### Computed mean nearest-neighbour distance, effective electron mass and effective hole mass of crystals of space group Pm

All values in the table come from LDA calculations in VASP, and they cover the mean nearest-neighbour distance, effective electron mass and effective hole mass of 8 crystals of space group Pm.

| crystal | mean nearest-neighbour distance (Å) | electron mass (mₑ) | hole mass (mₑ) |
|---|---|---|---|
| Nb3Al2GaN8 | 1.86 | 0.907 | 1.296 |
| BaCaHf2O6 | 2.14 | 0.519 | 1.661 |
| Th2Se3S3 | 2.54 | 0.506 | 0.954 |
| Hf2GeSnO8 | 1.95 | 0.465 | 2.977 |
| ScSb3Te5Se | 2.87 | 0.227 | 0.110 |
| Zn5Cd3S8 | 2.33 | 0.151 | 0.400 |
| MgZnCd4S6 | 2.41 | 0.146 | 0.368 |
| Zn8Cd2Te5Se4S | 2.46 | 0.078 | 0.220 |

ScSb3Te5Se has the largest mean nearest-neighbour distance in the table, at 2.87 Å, and Nb3Al2GaN8 the smallest, at 1.86 Å. Where the mean nearest-neighbour distance is larger, the effective hole mass tends to be smaller. Compare Th2Se3S3 with MgZnCd4S6. The mean nearest-neighbour distance of Th2Se3S3 is larger (2.54 Å against 2.41 Å), and still its effective hole mass of 0.954 mₑ is larger than that of MgZnCd4S6, which is 0.368 mₑ.